# Crystals that contain aluminium and their bulk modulus, band gap and mean nearest-neighbour distance

The table that follows gathers 13 crystals that contain aluminium together with their bulk modulus, band gap and mean nearest-neighbour distance. The values are not measured but calculated, with PBE as implemented in the unnamed code.

| crystal | structure | bulk modulus (GPa) | band gap (eV) | mean nearest-neighbour distance (Å) |
|---|---|---|---|---|
| ScAl3O6 | R3 | 206.5 | 5.1 | 1.900 |
| Be2Al3GaO8 | Pm | 153.5 | 3.8 | 1.722 |
| Y2AlGa2InN6 | P1 | 141.6 | 2.1 | 2.008 |
| Al2Ga3InN6 | C2/m | 208.4 | 1.1 | 2.067 |
| Al2Ga2As3P | Fmm2 | 67.8 | 1.1 | 2.428 |
| K2NaAlAs2 | Ibam | 21.7 | 1.0 | 2.891 |
| Al2SbP | R3m | 61.3 | 0.4 | 2.468 |
| Y2Sc3AlN6 | C2/m | 182.8 | 0.2 | 2.220 |
| AlGa4InAs6 | C222 | 59.5 | 0.2 | 2.501 |
| NbAl5 | P6_322 | 105.2 | 0.0 | 2.810 |
| AlGa3Co4 | Im-3m | 178.8 | 0.0 | 2.489 |
| AlGaPN | P3m1 | 105.9 | 0.0 | 2.063 |
| Al2CuAg | P2/m | 98.1 | 0.0 | 2.699 |

The bulk modulus ranges from 21.7 GPa for K2NaAlAs2 to 208.4 GPa for Al2Ga3InN6. By and large, bulk modulus and mean nearest-neighbour distance run against each other in this table. A counterexample: Al2Ga3InN6 (bulk modulus 208.4 GPa, mean nearest-neighbour distance 2.067 Å) and Be2Al3GaO8 (bulk modulus 153.5 GPa, mean nearest-neighbour distance 1.722 Å). The bulk modulus of Al2Ga3InN6 is higher, yet its mean nearest-neighbour distance is larger. With a bulk modulus of 105.2 GPa, NbAl5 is very close to AlGaPN at 105.9 GPa. The mean nearest-neighbour distance, on the other hand, is 2.810 Å for NbAl5 and 2.063 Å for AlGaPN.